Set out below are the band gap, volume per atom and effective electron mass of 16 crystals that contain cadmium. Every value was calculated with VASP, using PBE.

```json
[
  {"crystal": "YNbCd2O6", "structure": "Cc", "band gap (eV)": 2.607, "volume per atom (Å³)": 15.4, "electron mass (mₑ)": 0.63},
  {"crystal": "CdSnF6", "structure": "R-3", "band gap (eV)": 3.824, "volume per atom (Å³)": 16.7, "electron mass (mₑ)": 0.54},
  {"crystal": "Cs2CdHgF6", "structure": "Fm-3m", "band gap (eV)": 1.750, "volume per atom (Å³)": 19.7, "electron mass (mₑ)": 0.40},
  {"crystal": "Sr3CdPtO6", "structure": "R-3c", "band gap (eV)": 1.969, "volume per atom (Å³)": 14.7, "electron mass (mₑ)": 0.40},
  {"crystal": "Cd3PbS4", "structure": "R3m", "band gap (eV)": 1.308, "volume per atom (Å³)": 28.3, "electron mass (mₑ)": 0.28},
  {"crystal": "MgZnCd2S4", "structure": "I-4", "band gap (eV)": 1.760, "volume per atom (Å³)": 23.7, "electron mass (mₑ)": 0.18},
  {"crystal": "ZnBe5Cd3Hg3S12", "structure": "P31m", "band gap (eV)": 0.809, "volume per atom (Å³)": 20.5, "electron mass (mₑ)": 0.17},
  {"crystal": "Zn3Cd4S7", "structure": "Imm2", "band gap (eV)": 1.243, "volume per atom (Å³)": 23.4, "electron mass (mₑ)": 0.14},
  {"crystal": "Mg2Cd3Hg3S8", "structure": "P222", "band gap (eV)": 0.883, "volume per atom (Å³)": 25.6, "electron mass (mₑ)": 0.12},
  {"crystal": "Be3Cd5Te8", "structure": "Cm", "band gap (eV)": 1.106, "volume per atom (Å³)": 30.6, "electron mass (mₑ)": 0.11},
  {"crystal": "Zn3CdHg2S6", "structure": "P1", "band gap (eV)": 0.859, "volume per atom (Å³)": 23.2, "electron mass (mₑ)": 0.11},
  {"crystal": "ZnCd2HgS4", "structure": "P3m1", "band gap (eV)": 0.615, "volume per atom (Å³)": 24.8, "electron mass (mₑ)": 0.09},
  {"crystal": "MgCd3Se4", "structure": "Amm2", "band gap (eV)": 0.885, "volume per atom (Å³)": 29.1, "electron mass (mₑ)": 0.09},
  {"crystal": "Mg3Cd3P4", "structure": "P-42m", "band gap (eV)": 0.323, "volume per atom (Å³)": 23.0, "electron mass (mₑ)": 0.06},
  {"crystal": "Cd7Te4Se2S", "structure": "Cm", "band gap (eV)": 0.356, "volume per atom (Å³)": 32.7, "electron mass (mₑ)": 0.05},
  {"crystal": "Zn2Cd2HgTe5", "structure": "Cm", "band gap (eV)": 0.343, "volume per atom (Å³)": 33.5, "electron mass (mₑ)": 0.04}
]
```

The extremes of volume per atom are found in Zn2Cd2HgTe5 (33.5 Å³) and Sr3CdPtO6 (14.7 Å³). In most cases, the crystal with the larger volume per atom of a given pair is the one with the smaller effective electron mass.

Compare Cd3PbS4 with Mg3Cd3P4. With 28.3 Å³ against 23.0 Å³, Cd3PbS4 has a larger volume per atom, yet its effective electron mass of 0.28 mₑ is larger than the 0.06 mₑ of Mg3Cd3P4. If one separates the 3 crystals that contain tellurium from the others, the mean volume per atom is 32.3 Å³ in the first group and 22.2 Å³ in the second.

The band gaps obtained with PBE are, as a rule, smaller than those found by experiment. As a rule, PBE slightly overestimates volumes, which leads to densities that are somewhat too low.